### Crystals that contain nitrogen: elastic constant C13, elastic constant C11 and shear modulus

For 10 crystals that contain nitrogen, elastic constant C13, elastic constant C11 and shear modulus were calculated with MACE-MPA-0 using MACE 0.3.16. The results are tabulated below.

| crystal | structure | C13 (GPa) | C11 (GPa) | shear modulus (GPa) |
|---|---|---|---|---|
| NbVN2 | P-3m1 | 197.16 | 518 | 142.5 |
| VCrCN | P4/mmm | 122.45 | 479 | 143.4 |
| Al2InN3 | P3m1 | 89.84 | 317 | 87.0 |
| YInN2 | P4/mmm | 88.41 | 304 | 91.5 |
| ScInN2 | P-4m2 | 96.20 | 202 | 41.8 |
| Al2GaP2N | P3m1 | 66.51 | 152 | 45.5 |
| Al5P3N2 | R3m | 75.76 | 145 | 41.1 |
| RbMgScN2 | P-4m2 | 8.53 | 114 | 17.5 |
| Al5As2P2N | R3m | 65.36 | 105 | 21.9 |
| MgGeSbN | P3m1 | 21.85 | 93 | 24.5 |

Where the elastic constant C11 is higher, the elastic constant C13 is mostly higher as well. Al2InN3 departs from this. Its elastic constant C11 is higher than that of ScInN2 (317 GPa against 202 GPa), yet its elastic constant C13 is lower (89.84 GPa against 96.20 GPa). The elastic constant C13 ranges from 8.53 GPa for RbMgScN2 to 197.16 GPa for NbVN2.